This table holds calculated values, not measured ones: the mean nearest-neighbour distance and surface energy of 13 films with (11-20) faces, obtained with PET-OMAD-S in UPET.

| crystal | crystal structure | film | mean nearest-neighbour distance (Å) | surface energy (J/m²) |
|---|---|---|---|---|
| ScVNO(11-20) | R3m | 6.0 Å | 1.97 | 2.082 |
| TiSiC2(11-20) | P3m1 | 8.1 Å | 1.88 | 1.969 |
| Hf2SN2(11-20) | P6_3/mmc | 7.2 Å | 2.16 | 1.657 |
| TaMoCN(11-20) | P-6m2 | 10.8 Å | 2.04 | 1.497 |
| YAuGe(11-20) | P6_3mc | 4.5 Å | 2.71 | 1.337 |
| AlGa2P3(11-20) | P3m1 | 7.8 Å | 2.33 | 0.923 |
| SrPtAs(11-20) | P6_3/mmc | 4.3 Å | 2.61 | 0.830 |
| MgS(11-20) | wurtzite | 10.1 Å | 2.40 | 0.579 |
| AlGa3SbAs3(11-20) | P3m1 | 8.3 Å | 2.45 | 0.543 |
| ZnSnTeSe(11-20) | R3m | 6.1 Å | 2.60 | 0.398 |
| InCuTeS(11-20) | R3m | 6.3 Å | 2.38 | 0.338 |
| SnPbTeSe(11-20) | R3m | 8.7 Å | 2.84 | 0.297 |
| Ga2Te3(11-20) | R-3m | 8.1 Å | 2.62 | 0.211 |

A larger mean nearest-neighbour distance usually goes with a lower surface energy here. The tendency does not hold for YAuGe(11-20) and InCuTeS(11-20). The mean nearest-neighbour distance of YAuGe(11-20) is 2.71 Å and that of InCuTeS(11-20) is 2.38 Å, but the surface energy of YAuGe(11-20), 1.337 J/m², is higher than the 0.338 J/m² of InCuTeS(11-20).